Calculations with PBE in Quantum ESPRESSO give the mean nearest-neighbour distance and density of 9 crystals of space group P-4m2, collected in the table below. No calculation was needed for the mean atomic mass, which the formula determines.

| crystal | mean atomic mass (u) | mean nearest-neighbour distance (Å) | density (g/cm³) |
|---|---|---|---|
| Hf2In3Au3 | 161.5 | 3.03 | 13.216 |
| Zr2Co2BiSb | 105.2 | 2.66 | 8.984 |
| La2FeRuSi2 | 81.8 | 2.62 | 6.490 |
| GePbC2 | 76.0 | 2.10 | 8.283 |
| TiNb2Co8Mo | 66.8 | 2.48 | 8.901 |
| KLiPbN2 | 56.3 | 2.36 | 4.851 |
| TiNbAl4CuRu | 51.7 | 2.73 | 5.645 |
| HfSiO4 | 45.1 | 1.88 | 7.152 |
| Ti3VO8 | 26.9 | 1.93 | 3.901 |

Hf2In3Au3 tops the list for density with 13.216 g/cm³, while Ti3VO8 comes last with 3.901 g/cm³. As a rule, density and mean atomic mass rise together in this table. TiNb2Co8Mo and La2FeRuSi2 go against this tendency. TiNb2Co8Mo has the higher density (8.901 g/cm³ against 6.490 g/cm³), yet its mean atomic mass is lower than that of La2FeRuSi2: 66.8 u compared with 81.8 u. Roomier packing explains it. In La2FeRuSi2 the volume per atom is 20.93 Å³, while in TiNb2Co8Mo it is 12.45 Å³, so La2FeRuSi2 ends up less dense despite its heavier atoms. One known tendency of PBE is to give slightly larger volumes than measured, and hence slightly low densities.